**Crystals that contain titanium: mean nearest-neighbour distance and density**

For 11 crystals that contain titanium we computed the mean nearest-neighbour distance and density at the vdW-DF-C09 level in SIESTA 5.4.2. The results are given in the following table. The mean atomic mass column is derived from the formula alone and is not part of the computed results.

```
crystal             mean nearest-neighbour distance (Å)  mean atomic mass (u)  density (g/cm³)
TiWO5 (Amm2)                                     1.8835                    45             5.72
CaTiSnPbO6 (F-43m)                               2.1268                    51             6.66
Sr2ZrTiO6 (P4mm)                                 2.0949                    41             5.21
BaTiO3 (R3m)                                     2.0746                    47             6.08
Ba2HfTiO6 (P4/mmm)                               2.1703                    60             7.32
CaTiN2 (I-42d)                                   2.0411                    29             3.47
Ti3Au (Pm-3n)                                    2.5966                    85             8.81
TiSO (Cmmm)                                      2.0997                    32             3.79
TiAl4Co2Pt (Amm2)                                2.5178                    59             7.23
Ti2Se3S (P-3m1)                                  2.5045                    61             4.99
TiZnNi2 (Heusler)                                2.5097                    58             7.87
```

For the mean nearest-neighbour distance, the range runs from 1.8835 Å for TiWO5 up to 2.5966 Å for Ti3Au. On the whole, the mean atomic mass goes up with the mean nearest-neighbour distance: where the mean nearest-neighbour distance is larger, the mean atomic mass is mostly higher too. The trend does not hold for TiSO and TiWO5. The mean nearest-neighbour distance is 2.0997 Å for TiSO and 1.8835 Å for TiWO5, while the mean atomic mass is 32 u for TiSO, which is lower than the 45 u of TiWO5.

Keep in mind that these calculations say nothing about whether each crystal can actually be made. Some are known only on paper.